Table of bulk modulus, Poisson's ratio, maximum zone-centre phonon frequency without LO shift and mean nearest-neighbour distance for crystals of space group Pmm2

16 crystals of space group Pmm2 with their bulk modulus, Poisson's ratio, maximum zone-centre phonon frequency without LO shift and mean nearest-neighbour distance, calculated with GFN1-xTB in tblite. Whether each of these crystals can be made is not shown by such calculations, and some are known only on paper.

```
crystal     bulk modulus (GPa)  Poisson's ratio  max. phonon at Γ, no LO shift (cm⁻¹)  mean nearest-neighbour distance (Å)
VW2MoS8                  52.51            0.287                                 434.8                                2.389
VW3S8                    55.60            0.277                                 450.5                                2.384
In4As3P                  56.24            0.376                                 326.6                                2.606
ZrTaW2S8                 57.91            0.320                                 400.7                                2.432
Ga4SbAs2P                59.47            0.286                                 301.0                                2.487
Ga4SbAsP2                62.77            0.285                                 310.8                                2.479
Al3Ga3As5N               66.07            0.312                                 381.2                                2.352
AlGa3SbP3                66.79            0.307                                 368.7                                2.441
Al4As3P                  68.69            0.307                                 404.4                                2.391
Al4AsP3                  69.70            0.280                                 397.4                                2.391
Si5Sn3                   74.70            0.339                                 469.9                                2.478
Al3BAs2P2                83.57            0.300                                 563.9                                2.285
Ga3InSbN3                93.74            0.319                                 495.6                                2.133
B4SbAsP2                147.15            0.188                                 743.0                                2.025
Si3SnC4                 192.55            0.246                                 850.2                                1.925
HfTi3C2N2               219.78            0.269                                 574.8                                2.101
```

Where maximum zone-centre phonon frequency without LO shift is higher, mean nearest-neighbour distance is mostly smaller. For Si5Sn3 the maximum zone-centre phonon frequency without LO shift is higher than for Al3Ga3As5N (469.9 cm⁻¹, 381.2 cm⁻¹), but the mean nearest-neighbour distance is larger (2.478 Å, 2.352 Å). Mean nearest-neighbour distance ranges from 1.925 Å for Si3SnC4 to 2.606 Å for In4As3P.